Crystals of space group P4/mmm that contain nitrogen: densities of states near the Fermi level

This entry holds the densities of states near the Fermi level of 17 crystals of space group P4/mmm that contain nitrogen, as calculated with PW91 in FLEUR. These calculations start from structures relaxed earlier with PBEsol. The mean atomic mass is not a calculated result. It follows directly from the formula.

| crystal | mean atomic mass (u) | DOS within 0.2 eV of the Fermi level (states/eV per atom) |
|---|---|---|
| ZrTiN2 | 41.78 | 0.410 |
| ZrHfN2 | 74.43 | 0.309 |
| HfWN2 | 97.59 | 0.508 |
| Zr2CN | 52.12 | 0.249 |
| HfTiN2 | 63.59 | 0.406 |
| Zr2TiTaN4 | 58.41 | 0.385 |
| TiTaNb2N4 | 58.83 | 0.451 |
| HfTaN2 | 96.86 | 0.388 |
| Zr2HfTiN4 | 58.10 | 0.383 |
| ZrGeN2 | 47.97 | 0.389 |
| TiCrN2 | 31.97 | 0.338 |
| HfVN2 | 64.36 | 0.695 |
| ZrMoN2 | 53.80 | 0.619 |
| Mn2GaNiN | 50.46 | 0.557 |
| Cr2FeRuN | 54.98 | 1.183 |
| ZrRuN2 | 55.08 | 0.715 |
| ZrCrN2 | 42.81 | 0.347 |

Mean atomic mass and density of states near the Fermi level do not appear to be connected in any clear way here. Although Cr2FeRuN and ZrRuN2 share nearly the same mean atomic mass (54.98 u, 55.08 u), they differ clearly in density of states near the Fermi level (1.183 states/eV per atom, 0.715 states/eV per atom).